Calculated shear modulus and Poisson's ratio for crystals that contain tellurium

Using GPAW and the PBE method, we computed the shear modulus and Poisson's ratio for 13 crystals that contain tellurium, and the table gathers them in one place. The mean atomic mass was not computed in the calculations but derived from the formula.

```
crystal       structure  mean atomic mass (u)  shear modulus (GPa)  Poisson's ratio
Pb4TeS3           Pm-3m                 131.6                 26.9           0.2590
SnPb3Te4         P4/mmm                 156.3                 25.1           0.2377
Pb4Te3S           Pm-3m                 155.5                 24.3           0.2483
Mg2TeSe           P-6m2                  63.8                 23.4           0.3051
Ge3TeSeS             Cm                  76.1                 20.2           0.2423
ZnCdTe2            P3m1                 108.2                 16.8           0.3107
Cd4TeS3           P-43m                  84.2                 16.4           0.3422
CdTe             P3_121                 120.0                 16.2           0.3169
Cd4Te2SeS          Pmm2                 102.0                 14.7           0.3424
Cd4Te3S           P-43m                 108.1                 14.4           0.3305
HgTe        zinc blende                 164.1                 13.3           0.3295
Hg4Te3S           P-43m                 152.2                 11.9           0.3569
Rb2Te      antifluorite                  99.5                  5.5           0.2926
```

Of all the crystals in the table, Hg4Te3S has the highest Poisson's ratio, at 0.3569, and SnPb3Te4 has the lowest, at 0.2377. Crystals with a higher Poisson's ratio tend to have a lower shear modulus. Compare Cd4TeS3 and Rb2Te: the Poisson's ratio is higher for Cd4TeS3 (0.3422, against 0.2926), while the shear modulus is higher (16.4 GPa, against 5.5 GPa). Of the crystals in the table, 3 contain lead. Their mean Poisson's ratio is 0.2483, against 0.3169 for the others.